### Results for films that contain lithium, mean nearest-neighbour distance and surface energy

The table lists 9 films that contain lithium. For each, the mean nearest-neighbour distance and surface energy come from PBEsol calculations run in SIESTA.

```
crystal        crystal structure    film  mean nearest-neighbour distance (Å)  surface energy (J/m²)
Li2F(11-20)            CdI2 type   7.2 Å                               1.9147                    0.6
LiAg3(10-11)            P6_3/mmc  10.1 Å                               2.7391                    1.1
Li2AgSn(110)               F-43m   9.3 Å                               2.7248                    0.9
LiIn(110)              CsCl type   9.4 Å                               2.9550                    0.6
Li9Al4(001)                 C2/m  10.3 Å                               2.7088                    0.9
LiInO2(11-20)               R-3m   6.4 Å                               2.0184                    1.5
LiGaO2(001)             I4_1/amd   6.4 Å                               1.9909                    1.3
Li2CuO2(010)                Immm   7.4 Å                               1.9180                    0.8
LiBi2(010)                  Cmcm  15.3 Å                               3.1551                    0.7
```

I see no clear link between the mean nearest-neighbour distance and the surface energy here.